**A table of bulk modulus and density for crystals that contain phosphorus**

Here we look at 7 crystals that contain phosphorus. Their bulk modulus and density, as listed below, are results of calculations with AM05, performed in VASP. Unlike the other columns, the mean atomic mass does not come from the calculations but from the formula of each crystal.

| crystal | structure | mean atomic mass (u) | bulk modulus (GPa) | density (g/cm³) |
|---|---|---|---|---|
| In4Sb3P | P-43m | 107 | 45.14 | 5.48 |
| La2Be3P4 | P-6m2 | 48 | 68.32 | 3.64 |
| Ca3Ag3AsP2 | P-62m | 65 | 73.89 | 5.45 |
| LaP | rock salt | 85 | 76.04 | 5.27 |
| GaP | wurtzite | 50 | 82.90 | 4.16 |
| GaP | rock salt | 50 | 100.35 | 5.11 |
| TiPN3 | Amm2 | 24 | 182.90 | 3.15 |

In most cases, a crystal whose mean atomic mass is higher also has a density that is higher. Not every crystal fits this picture. For LaP the mean atomic mass is 85 u, which is higher than the 65 u of Ca3Ag3AsP2, but for Ca3Ag3AsP2 the density is 5.45 g/cm³, and that of LaP, 5.27 g/cm³, is lower. Density is mean atomic mass over volume per atom, and both quantities matter. The atoms of LaP are heavier than those of Ca3Ag3AsP2, but they also occupy more space, 26.8 Å³ against 19.7 Å³. This larger volume per atom is what makes LaP the less dense of the two. The density ranges from 3.15 g/cm³ for TiPN3 to 5.48 g/cm³ for In4Sb3P.